A computational survey of gap between filled and empty levels, change in volume per atom, distance to the site's neighbours and maximum atomic spin moment in point defects in crystals that contain silicon

We report the gap between filled and empty levels, change in volume per atom, distance to the site's neighbours and maximum atomic spin moment of 10 point defects in crystals that contain silicon. All values were obtained from HSE06 calculations performed with the unnamed code.

```
crystal     crystal structure                      defect  gap between filled and empty levels (eV)  change in volume (%)  mean distance to neighbours (Å)  max. spin moment of an atom (μB)
In2Si2O7                 C2/m  Mn-doped, cell of 33 atoms                                       3.2                −1.748                             2.05                             3.546
Si2N2O                 Cmc2_1  Ir-doped, cell of 60 atoms                                       2.2                 1.147                             1.93                             0.448
SrSiO3                   C2/c  Sb-doped, cell of 30 atoms                                       2.1                 2.481                             1.95                             0.282
BeSiN2                 Pna2_1  Se-doped, cell of 64 atoms                                       2.1                 2.783                             2.15                             0.106
Y2Si2O7                P2_1/m  Sb-doped, cell of 44 atoms                                       2.1                 1.629                             1.95                             0.171
CdSiP2                  I-42d  Mn-doped, cell of 40 atoms                                       1.9                −0.510                             2.50                             4.435
SiO2                    I-42d  Sb-doped, cell of 48 atoms                                       1.7                 2.509                             1.97                             0.162
MgSiO3                   C2/c  Bi-doped, cell of 40 atoms                                       1.6                 5.956                             2.08                             0.243
BaSi2                    Pnma   F-doped, cell of 24 atoms                                       0.6                 0.437                             2.57                             0.177
Cu2HgSiTe4              I-42m  Bi-doped, cell of 40 atoms                                       0.6                 1.416                             3.04                             0.281
```

Crystals with a larger maximum atomic spin moment tend to have a smaller change in volume per atom. This tendency is not without exceptions. Although Sb-doped SrSiO3 has the larger maximum atomic spin moment (0.282 μB against 0.177 μB for F-doped BaSi2), its change in volume per atom of 2.481 % is larger than that of F-doped BaSi2, 0.437 %.

A comparable exception arises for Bi-doped MgSiO3 and Sb-doped Y2Si2O7. The larger maximum atomic spin moment belongs to Bi-doped MgSiO3 (0.243 μB, compared with 0.171 μB for Sb-doped Y2Si2O7), but the change in volume per atom of Bi-doped MgSiO3, 5.956 %, is larger than that of Sb-doped Y2Si2O7, 1.629 %. The change in volume per atom ranges from −1.748 % for Mn-doped In2Si2O7 to 5.956 % for Bi-doped MgSiO3.